The table lists the volume per atom and density of 13 crystals that contain gold, calculated with PBEsol in the unnamed code.

| crystal | volume per atom (Å³) | density (g/cm³) |
|---|---|---|
| Au4W (I4/m) | 16.60 | 19.438 |
| TiAu4Pt4 (Cm) | 15.82 | 18.850 |
| InAu6Sb (Pmm2) | 18.39 | 16.006 |
| Cu3Au (Fm-3m) | 12.89 | 12.481 |
| InAg2Au (P3m1) | 18.12 | 12.084 |
| AuBi4 (Ccce) | 29.07 | 11.801 |
| Y3Au4 (R-3) | 21.66 | 11.547 |
| InCuAu (half-Heusler) | 19.58 | 10.612 |
| In7CuAu4 (P-43m) | 22.32 | 10.262 |
| CaAu2O4 (I4_1/a) | 12.83 | 9.210 |
| Au2SiSbP (Amm2) | 21.20 | 9.004 |
| Cr2GaAuO4 (C2/m) | 11.49 | 7.850 |
| Cs2AuSbBr6 (P4/mmm) | 34.28 | 5.153 |

Sorting by volume per atom leaves the density without a recognizable pattern. Density is the mean atomic mass divided by the volume per atom. With the mass in u and the volume in Å³, multiplying by 1.6605 gives the density in g/cm³.

Cs2AuSbBr6 has the largest volume per atom in the table, at 34.28 Å³, and Cr2GaAuO4 the smallest, at 11.49 Å³. Among the 3 crystals that contain antimony, the mean volume per atom is 24.62 Å³, against 18.04 Å³ for all other entries.